# Calculated band gap, electron affinity and ionisation energy of films that contain phosphorus

Listed are 8 films that contain phosphorus with their band gap, electron affinity and ionisation energy, each calculated with HSEsol in VASP 6.6.1. The calculations start from structures relaxed earlier with r2SCAN.

| crystal | crystal structure | film | band gap (eV) | electron affinity (eV) | ionisation energy (eV) |
|---|---|---|---|---|---|
| Na3P(10-10) | P6_3/mmc | 4.3 Å | 0.5 | 2.010 | 2.500 |
| AlGeP(11-20) | P3m1 | 7.8 Å | 1.0 | 4.443 | 5.464 |
| GaIn2AsP2(010) | Cc | 6.2 Å | 1.1 | 4.613 | 5.700 |
| Ga2AsP(11-20) | R3m | 7.8 Å | 1.7 | 3.863 | 5.606 |
| AlGa4P5(11-20) | R3m | 7.7 Å | 1.9 | 4.023 | 5.927 |
| Al3As2P(11-20) | P3m1 | 7.9 Å | 1.9 | 4.083 | 5.997 |
| AlGa2In2P5(11-20) | R3m | 7.9 Å | 2.0 | 3.884 | 5.849 |
| Al3AsPN(11-20) | P3m1 | 3.7 Å | 2.4 | 3.637 | 6.059 |

Crystals with a higher ionisation energy tend to have a larger band gap as well. An exception is Al3As2P(11-20): its ionisation energy is higher than that of AlGa2In2P5(11-20) (5.997 eV against 5.849 eV), yet its band gap is smaller (1.9 eV against 2.0 eV). A mean band gap of 1.8 eV holds for the 5 crystals that contain aluminium, and one of 1.1 eV for the others.